Band gaps across crystals that contain magnesium

Calculations with WC in GPAW gave the band gaps listed here. The table holds 15 crystals that contain magnesium. Geometry: relaxed with r2SCAN before the calculations shown here. The mean atomic mass is not a calculated result. It follows from the formula.

| crystal | structure | mean atomic mass (u) | band gap (eV) |
|---|---|---|---|
| Mg3ZnO4 | P4/mmm | 25.29 | 2.6 |
| Mg3Zn3Se4S2 | P-4m2 | 54.09 | 1.8 |
| Mg2ZnCdTe4 | Cm | 92.10 | 1.3 |
| MgGeAsP | I2_12_12_1 | 50.71 | 1.2 |
| MgCd2Te3 | P3m1 | 105.32 | 1.0 |
| Mg3Zn3Cd2O8 | Cm | 38.87 | 0.6 |
| Mg5Cd6HgTe6S6 | P31m | 81.44 | 0.4 |
| Mg3ZnSe4 | P4/mmm | 56.77 | 0.3 |
| MgAgP | P4/nmm | 54.38 | 0.0 |
| Mg2Co3Pt3C2 | P-4m2 | 83.47 | 0.0 |
| MgAl2 | Cmcm | 26.09 | 0.0 |
| Mg2Co3Cu3C2 | P-4m2 | 44.01 | 0.0 |
| MgCd6Hg5Te6S6 | P31m | 110.82 | 0.0 |
| MgCuSb | P6_3/mmc | 69.87 | 0.0 |
| MgSiN2 | P-6m2 | 20.10 | 0.0 |

Consider the 5 crystals that contain zinc. On average their band gap is 1.3 eV. The remaining crystals average 0.3 eV. Band gap does not tell us much about mean atomic mass here. There is no clear pattern.